# Crystals that contain titanium: density and volume per atom

Tabulated are calculated density and volume per atom (PBEsol+D4, GPAW) for 14 crystals that contain titanium.

```
crystal,density (g/cm³),volume per atom (Å³)
Ti3Sn (Cu3Au type),6.4,17.1
Ti3Nb (Cu3Au type),5.9,16.7
Ti3Ta (Fm-3m),8.2,16.5
Ti3Al (P-6m2),4.3,16.4
TiAu (P4/nmm),12.5,16.3
TiSe (NiAs type),6.5,16.2
TiAl (WC type),3.9,16.0
TiAl3 (Pmm2),3.4,15.6
TiW (Cmmm),12.5,15.4
Ti3Si (Fm-3m),4.8,14.8
TiRh (CsCl type),8.7,14.3
TiNi (CsCl type),6.8,13.0
TiO (Pm-3m),4.9,10.9
TiO (WC type),5.7,9.4
```

Here the density does not follow the volume per atom in any evident way. The density in g/cm³ is 1.6605 times the mean atomic mass in u divided by the volume per atom in Å³. The volume per atom ranges from 9.4 Å³ for TiO (WC type) to 17.1 Å³ for Ti3Sn.